**Table of band gaps for crystals that contain tellurium**

What follows are calculated band gaps for 6 crystals that contain tellurium. I did the calculations in VASP at the mTASK level. The crystal structures I started from were relaxed with PBEsol. The column with the mean atomic mass is taken from the formula, not from the calculations.

```
crystal    structure  band gap (eV)  mean atomic mass (u)
MgCdTeSe        P3m1          2.491                  85.8
CaGaInTe4        I-4          1.567                 105.0
BaTe3        P-42_1m          1.138                 130.0
ZnCdTeSe        P3m1          2.244                  96.1
ZnTe        P6_3/mmc          0.000                  96.5
MgGaInTe4        I-4          2.014                 102.7
```

I see a general trend: a higher mean atomic mass usually comes with a smaller band gap. I'd point out CaGaInTe4 and ZnTe as a counterexample. CaGaInTe4 has a mean atomic mass of 105.0 u and ZnTe one of 96.5 u, while their band gaps are 1.567 eV and 0.000 eV, so the band gap of CaGaInTe4 is larger.

One caveat: calculations of this sort cannot confirm that every crystal here can be made, and some are only known on paper.